### Calculated Debye temperature, elastic constant C11 and density for crystals that contain oxygen

Below you find the Debye temperature, elastic constant C11 and density of 14 crystals that contain oxygen. None of these values were measured. They were calculated with MACE-MPA-0 in MACE.

<table>
<tr><th>crystal</th><th>structure</th><th>elastic Debye temperature (K)</th><th>C11 (GPa)</th><th>density (g/cm³)</th></tr>
<tr><td>Ba2HfRuO6</td><td>P4/mmm</td><td>451.51</td><td>273.20</td><td>7.60</td></tr>
<tr><td>SiO2</td><td>P3_221</td><td>565.02</td><td>86.25</td><td>2.49</td></tr>
<tr><td>Mg4TeO7</td><td>F-43m</td><td>476.79</td><td>133.24</td><td>3.41</td></tr>
<tr><td>KGaO2</td><td>R-3m</td><td>489.87</td><td>182.32</td><td>4.66</td></tr>
<tr><td>KHf2AlO6</td><td>Fm-3m</td><td>453.62</td><td>305.62</td><td>6.13</td></tr>
<tr><td>Ca2TaAlO6</td><td>P4/mmm</td><td>617.92</td><td>369.15</td><td>5.35</td></tr>
<tr><td>YTaSi2O8</td><td>I-4</td><td>583.47</td><td>378.31</td><td>6.11</td></tr>
<tr><td>Ba2LuTaO6</td><td>P4/mmm</td><td>431.20</td><td>283.03</td><td>7.94</td></tr>
<tr><td>Ba2TaOsO6</td><td>P4/mmm</td><td>381.75</td><td>248.57</td><td>8.85</td></tr>
<tr><td>La4Zr3O12</td><td>R-3</td><td>447.05</td><td>277.83</td><td>6.33</td></tr>
<tr><td>ZnAl5O8</td><td>F-43m</td><td>773.38</td><td>287.76</td><td>4.10</td></tr>
<tr><td>ZrHfTiGeO8</td><td>I-4</td><td>331.82</td><td>360.21</td><td>6.58</td></tr>
<tr><td>TiAlBi2O6</td><td>R3</td><td>333.79</td><td>210.31</td><td>8.11</td></tr>
<tr><td>AgGeBO4</td><td>I-4</td><td>390.33</td><td>178.85</td><td>4.86</td></tr>
</table>

A pattern appears when we sort by density. As the density becomes higher, the Debye temperature mostly becomes lower. Some crystals may break the pattern. Not every crystal follows this trend. Compare Ca2TaAlO6 with Mg4TeO7. Ca2TaAlO6 has the higher density of the two, 5.35 g/cm³ against 3.41 g/cm³. Yet its Debye temperature is higher, 617.92 K against 476.79 K. Which crystal has the highest Debye temperature? The answer is ZnAl5O8, with 773.38 K. The lowest Debye temperature is found for ZrHfTiGeO8, with 331.82 K.